**Effective hole mass and band gap for a set of crystals that contain selenium**

Listed are 12 crystals that contain selenium together with their effective hole mass and band gap. The values were calculated in the unnamed code with r2SCAN. The calculations start from structures that had already been relaxed at the PBE+D3(BJ) level.

| crystal | hole mass (mₑ) | band gap (eV) |
|---|---|---|
| Al2SeS (P-6m2) | 0.54 | 1.5 |
| WSe2 (P6_3/mmc) | 0.78 | 1.0 |
| SiSe2 (Ibam) | 1.18 | 1.8 |
| In2SeS (P-6m2) | 0.25 | 0.9 |
| Mo3Se2S4 (Cm) | 0.72 | 0.8 |
| SiSeS (Pban) | 1.20 | 2.2 |
| TiSn2Se3S3 (P3m1) | 0.24 | 0.5 |
| WSeS (P-3m1) | 0.71 | 0.8 |
| Hf2Se3S (C2/m) | 0.34 | 0.7 |
| In2SeS (P-3m1) | 0.26 | 1.0 |
| WSeS (P-6m2) | 0.77 | 0.7 |
| SiSeS (Pbam) | 1.23 | 2.3 |

With 1.23 mₑ, SiSeS (Pbam) shows the largest effective hole mass of the set, while TiSn2Se3S3, with 0.24 mₑ, shows the smallest. A tendency can be seen for the effective hole mass to be larger in those crystals whose band gap is larger. In2SeS (P-3m1) and WSeS (P-6m2) illustrate that the relation is not strict: In2SeS (P-3m1) has the larger band gap of the two (1.0 eV against 0.7 eV), yet the smaller effective hole mass (0.26 mₑ against 0.77 mₑ). The 3 crystals that contain silicon have a mean effective hole mass of 1.20 mₑ, against 0.51 mₑ for the remaining entries.